**Data for crystals of space group R32: minimum optical phonon frequency, lattice parameter a and maximum zone-centre phonon frequency without LO shift**

The table below lists the minimum optical phonon frequency, lattice parameter a and maximum zone-centre phonon frequency without LO shift of 11 crystals of space group R32, as calculated with LDA in SIESTA 5.4.2.

```
crystal  min. optical phonon at Γ (cm⁻¹)  a (Å)  max. phonon at Γ, no LO shift (cm⁻¹)
SnSb5                             -31.30  5.857                                 104.3
In5Sn                              24.22  5.702                                 118.6
AlGaSe3                            74.17  6.420                                 319.9
AlGaS3                            100.09  6.062                                 412.8
YTlO3                             109.11  5.706                                 561.1
Zr3Te2S                           118.54  6.280                                 264.5
YAlO3                             120.58  5.316                                 719.5
ZnSnO3                            121.48  5.254                                 648.0
YInO3                             140.31  5.593                                 592.8
Ni3Se2                            160.49  5.940                                 293.4
AlGaO3                            189.77  4.874                                 723.3
```

For most entries, a higher maximum zone-centre phonon frequency without LO shift is accompanied by a smaller lattice parameter a. This does not hold for AlGaSe3 and SnSb5. The maximum zone-centre phonon frequency without LO shift of AlGaSe3 is higher (319.9 cm⁻¹ against 104.3 cm⁻¹), but its lattice parameter a is larger (6.420 Å against 5.857 Å). Averaged over the 5 crystals that contain oxygen, the lattice parameter a is 5.349 Å, and averaged over the others, 6.043 Å.

The phonon frequencies are tabulated with imaginary values written as negative numbers. Any such value indicates that the structure is not stable in its present form.